## Crystals of space group P2/c: computed density, mean nearest-neighbour distance and band gap

Using the unnamed code at the PBEsol level, we obtain the density, mean nearest-neighbour distance and band gap of 13 crystals of space group P2/c, listed in the table.

| crystal | density (g/cm³) | mean nearest-neighbour distance (Å) | band gap (eV) |
|---|---|---|---|
| SnSiO3 | 4.86 | 1.738 | 2.3 |
| NbMoAs4 | 7.88 | 2.554 | 0.0 |
| GeSnO4 | 6.72 | 1.911 | 1.6 |
| MgWS4 | 4.66 | 2.319 | 0.0 |
| TaInO4 | 8.25 | 1.963 | 3.6 |
| LaNbO4 | 6.06 | 1.994 | 3.4 |
| ScNbO4 | 4.85 | 1.940 | 3.5 |
| HfSiO4 | 6.77 | 1.817 | 3.9 |
| NiWS4 | 6.50 | 2.263 | 0.0 |
| Co8PdRu | 10.06 | 2.428 | 0.0 |
| YNbO4 | 5.66 | 1.966 | 3.4 |
| NiWSe4 | 8.37 | 2.394 | 0.0 |
| DyTaO4 | 9.28 | 1.976 | 0.0 |

The mean nearest-neighbour distance spans from 1.738 Å for SnSiO3 to 2.554 Å for NbMoAs4. In most cases a larger band gap comes with a smaller mean nearest-neighbour distance. A case that does not fit is the comparison of TaInO4 (band gap 3.6 eV, mean nearest-neighbour distance 1.963 Å) with SnSiO3 (band gap 2.3 eV, mean nearest-neighbour distance 1.738 Å), where the larger band gap is accompanied by a larger mean nearest-neighbour distance. We expect the band gaps calculated with PBEsol to be smaller than measured values in most cases.